Minimum optical phonon frequency, maximum zone-centre phonon frequency without LO shift and mean nearest-neighbour distance of crystals that contain lanthanum

Listed: 10 crystals that contain lanthanum, with their minimum optical phonon frequency, maximum zone-centre phonon frequency without LO shift and mean nearest-neighbour distance from SevenNet-0 calculations in SevenNet.

| crystal | structure | min. optical phonon at Γ (cm⁻¹) | max. phonon at Γ, no LO shift (cm⁻¹) | mean nearest-neighbour distance (Å) |
|---|---|---|---|---|
| LaLu3S4 | Pm-3m | 60.84 | 295 | 2.7582 |
| LaCdNiSi | Cmmm | 62.20 | 338 | 2.5774 |
| La2AgSi3Ge3 | Amm2 | -122.10 | 351 | 2.6230 |
| La4PClO4 | C2/m | 39.05 | 427 | 2.5278 |
| LaTaFe4Si4 | C2/m | 62.72 | 473 | 2.3399 |
| LaSc2BiO6 | R32 | -128.15 | 647 | 2.1560 |
| LaYSc2O6 | R32 | -153.47 | 660 | 2.1388 |
| LaTaO4 | P-4m2 | -156.84 | 662 | 2.1971 |
| LaAl2BiO6 | I-42m | -138.09 | 721 | 2.0338 |
| KLaZr2O6 | Amm2 | -28.31 | 732 | 2.2050 |

The minimum optical phonon frequency is highest for LaTaFe4Si4 (62.72 cm⁻¹) and lowest for LaTaO4 (-156.84 cm⁻¹). Crystals with a larger mean nearest-neighbour distance mostly have a higher minimum optical phonon frequency as well. Counterexample: La2AgSi3Ge3 and LaTaFe4Si4. Mean nearest-neighbour distance: 2.6230 Å and 2.3399 Å. Minimum optical phonon frequency: -122.10 cm⁻¹ and 62.72 cm⁻¹. So La2AgSi3Ge3 has the larger mean nearest-neighbour distance and yet the lower minimum optical phonon frequency. Mean minimum optical phonon frequency: -94.30 cm⁻¹ for the 6 crystals that contain oxygen, 15.92 cm⁻¹ for the rest. Imaginary phonon frequencies appear in the table as negative values. A structure with such a frequency is not stable in the form computed.